We calculate the maximum zone-centre phonon frequency without LO shift and formation energy of 12 crystals of space group I4/mmm. We use SevenNet-l3i5 and run the calculations in SevenNet. The table below shows the results.

```
crystal     max. phonon at Γ, no LO shift (cm⁻¹)  formation energy (eV/atom)
CdSn4S5                                    229.3                       −0.43
CeGa2Ir2                                   240.4                       −0.66
Al5Sn2                                     258.9                        0.09
Zn2Cd3S5                                   272.1                       −0.47
Mg3Zn2S5                                   283.8                       −1.05
AlNi7                                      311.7                       −0.22
Cd4CF4                                     427.0                       −1.18
NaLi2F3                                    462.8                       −2.85
Tl2Pb3O5F2                                 535.9                       −1.08
Mg5Zn2O7                                   550.9                       −2.30
Ca2PbO4                                    587.6                       −1.90
SrLi2Ta2O7                                 762.6                       −2.81
```

The maximum zone-centre phonon frequency without LO shift of SrLi2Ta2O7 is 762.6 cm⁻¹. This is the highest value here. The lowest value belongs to CdSn4S5, at 229.3 cm⁻¹. As a rule, a higher formation energy comes with a lower maximum zone-centre phonon frequency without LO shift. The rule is a tendency, not a law. An exception is AlNi7 against CeGa2Ir2. Its formation energy is higher (−0.22 eV/atom against −0.66 eV/atom), yet its maximum zone-centre phonon frequency without LO shift is higher (311.7 cm⁻¹ against 240.4 cm⁻¹). We see the same break with Ca2PbO4 and NaLi2F3. For Ca2PbO4, the formation energy is −1.90 eV/atom and the maximum zone-centre phonon frequency without LO shift is 587.6 cm⁻¹. For NaLi2F3, the formation energy is −2.85 eV/atom and the maximum zone-centre phonon frequency without LO shift is 462.8 cm⁻¹. So Ca2PbO4 has the higher formation energy, yet its maximum zone-centre phonon frequency without LO shift is higher. Group the crystals. Those that contain oxygen (4 of them) average 609.2 cm⁻¹ in maximum zone-centre phonon frequency without LO shift. The remaining ones average 310.8 cm⁻¹.